Calculated work function and density of states near the Fermi level of films that contain aluminium

The data set covers 11 films that contain aluminium. For each of them it gives the work function and density of states near the Fermi level, calculated with PBE using VASP 6.6.1.

| crystal | crystal structure | film | work function (eV) | DOS within 0.2 eV of the Fermi level (states/eV per atom) |
|---|---|---|---|---|
| Al6Co(001) | Immm | 9.8 Å | 4.1 | 0.3 |
| Al6Cu4Ag2Pt3(001) | – | 13 Å, Ag at the surface | 3.7 | 0.3 |
| YAlSi(110) | Cmcm | 11.2 Å | 4.0 | 0.5 |
| Al2Tl3(0001) | – | 14 Å, Al at the surface | 4.0 | 0.5 |
| AlCo(110) | CsCl type | 22.2 Å | 4.9 | 0.5 |
| Al2CoCu(010) | Pmc2_1 | 15.3 Å | 4.5 | 0.5 |
| Ba5CaAl4Si4(010) | – | 10 Å, Ca at the surface | 2.8 | 0.6 |
| Ba5LaAl4Si4(010) | – | 10 Å, La at the surface | 3.0 | 0.7 |
| TiAlCo2(110) | – | 8 Å, Al at the surface | 4.7 | 0.7 |
| Ti5Al2Cu3(100) | – | 8 Å, Al at the surface | 3.8 | 0.9 |
| AlRu(110) | CsCl type | 4.2 Å | 4.7 | 1.6 |

In this table, work function and density of states near the Fermi level show no clear relation. Averaged over the 3 crystals that contain silicon, the work function is 3.3 eV, against 4.3 eV for the rest.